The table holds calculated band gaps of 14 crystals that contain potassium. Method: PBEsol. Program: FLEUR. The column for mean atomic mass is not a result of the calculations. It is taken from the formula.

| crystal | mean atomic mass (u) | band gap (eV) |
|---|---|---|
| KZnSb (P6_3/mmc) | 75 | 0.59 |
| K2PdS2 (Immm) | 50 | 1.03 |
| KNaLi2Te2 (Pccm) | 55 | 2.26 |
| K2Mg5Sn3 (I4/mmm) | 56 | 0.00 |
| K4SeS (P4/mmm) | 45 | 2.23 |
| KTaO3 (Cmmm) | 54 | 2.19 |
| K2GaAgH6 (Fm-3m) | 26 | 0.00 |
| KI (rock salt) | 83 | 3.86 |
| K4HgP2 (R-3m) | 60 | 0.98 |
| K2AuP (Cmcm) | 77 | 0.82 |
| K4SnP2 (R-3m) | 48 | 0.00 |
| KSb2 (cubic Laves) | 94 | 0.00 |
| KCu2Se2 (I4/mmm) | 65 | 0.00 |
| KInSe2 (I4/mcm) | 78 | 1.67 |

Compare KNaLi2Te2 and K2Mg5Sn3. The mean atomic mass is 55 u and 56 u, nearly equal. The band gap is 2.26 eV and 0.00 eV, clearly different. In this table, the band gap does not follow the mean atomic mass in any clear way. With PBEsol, calculated band gaps are usually too small compared with measurement.